The band gaps of 9 crystals that contain silicon were calculated with rSCAN in VASP and are gathered in the table that follows. Structural relaxation was done separately, with LDA, prior to the calculations reported here. No calculation lies behind the mean atomic mass, which is determined by the composition given in the formula.

| crystal | mean atomic mass (u) | band gap (eV) |
|---|---|---|
| Si3N4 (Fd-3m) | 20.04 | 4.08 |
| Si3N4 (P6_3/m) | 20.04 | 5.04 |
| Si3N4 (I-43d) | 20.04 | 4.77 |
| SiC (wurtzite) | 20.05 | 2.66 |
| Co2RuSi6 (P-3m1) | 43.05 | 0.00 |
| TiCoSi (Pnma) | 44.96 | 0.00 |
| SrLaSi4 (P2/c) | 56.48 | 0.00 |
| SiGe3 (P6_3mc) | 61.49 | 0.57 |
| WMoSi4 (Cmmm) | 65.36 | 0.00 |

As a rule, though with exceptions, a crystal whose mean atomic mass is higher has a smaller band gap. Among the crystals that break the pattern are SiGe3 and Co2RuSi6, where a higher mean atomic mass for SiGe3 (61.49 u against 43.05 u) goes with a larger band gap (0.57 eV against 0.00 eV).